We calculated shear modulus and maximum zone-centre phonon frequency without LO shift for 13 crystals that contain molybdenum with PET-OMat-S. UPET was used for all runs. The results are listed below.

| crystal | structure | shear modulus (GPa) | max. phonon at Γ, no LO shift (cm⁻¹) |
|---|---|---|---|
| NbMo5N6 | C2/m | 205.01 | 587.75 |
| NbV4MoC6 | P-6m2 | 153.52 | 722.15 |
| Nb2MoSi5Ge | Cm | 124.22 | 371.10 |
| NbCo6Mo | P-6m2 | 113.86 | 281.71 |
| Ru2WMo | P4/mmm | 112.44 | 204.51 |
| TaAl2W3Mo2 | C2 | 107.84 | 345.04 |
| FeMoSi2 | P2_1 | 94.14 | 439.21 |
| Ni3Mo3SiGe2 | P-6 | 87.99 | 378.14 |
| NiMoSi2 | Pmn2_1 | 76.42 | 440.97 |
| TiNi4Mo | C2/m | 76.17 | 273.71 |
| Li12WMoN8 | P-4m2 | 72.59 | 891.49 |
| LaMo2B2 | I4/mmm | 59.91 | 468.90 |
| Nb5Mo3 | R32 | 49.24 | 254.09 |

The highest maximum zone-centre phonon frequency without LO shift is found for Li12WMoN8, with 891.49 cm⁻¹. The lowest is found for Ru2WMo, with 204.51 cm⁻¹. In this table the maximum zone-centre phonon frequency without LO shift and the shear modulus show no clear relation.